# Overview of the calculated bulk modulus and mean nearest-neighbour distance of crystals that contain magnesium

The table reports bulk modulus and mean nearest-neighbour distance for 15 crystals that contain magnesium. These values were not measured but calculated, with PET-OMat-S in UPET. The mean atomic mass is not a result of the calculations but follows directly from the chemical formula.

| crystal | structure | mean atomic mass (u) | bulk modulus (GPa) | mean nearest-neighbour distance (Å) |
|---|---|---|---|---|
| Mg2Hg2GePb3As8 | C2 | 109 | 43.5 | 2.6164 |
| CaMg2Bi2 | P-3m1 | 101 | 34.5 | 3.0315 |
| MgInAg2 | Heusler | 89 | 69.3 | 2.9238 |
| Mg3HgTe2S2 | P3m1 | 74 | 40.1 | 2.5967 |
| Mg5Hg3Se4S4 | R3m | 73 | 47.4 | 2.5537 |
| MgGePb2N4 | Ama2 | 71 | 96.7 | 2.0369 |
| MgZn3Se4 | Pm-3m | 67 | 72.5 | 2.7054 |
| Mg2HgSeS2 | P3m1 | 65 | 49.8 | 2.5176 |
| LaPr3Mg8 | P-4m2 | 63 | 35.7 | 3.2525 |
| MgGaInSnN4 | Pm | 48 | 126.4 | 2.0428 |
| MgVPBr | P4/mmm | 47 | 59.1 | 2.5984 |
| Mg2InCuS4 | I-42m | 44 | 59.6 | 2.3933 |
| Mg3CdO4 | Cm | 31 | 105.7 | 2.0217 |
| MgCoO2 | R3m | 29 | 117.6 | 1.9934 |
| MgMnF4 | Cmmm | 26 | 86.5 | 2.0447 |

Crystals with a larger mean nearest-neighbour distance tend to have a lower bulk modulus. One deviation is seen for MgInAg2 compared with Mg3HgTe2S2: the mean nearest-neighbour distance is larger for MgInAg2 (2.9238 Å) than for Mg3HgTe2S2 (2.5967 Å), whereas the bulk modulus of MgInAg2 (69.3 GPa) is higher than that of Mg3HgTe2S2 (40.1 GPa). Values of the bulk modulus range from 34.5 GPa for CaMg2Bi2 to 126.4 GPa for MgGaInSnN4.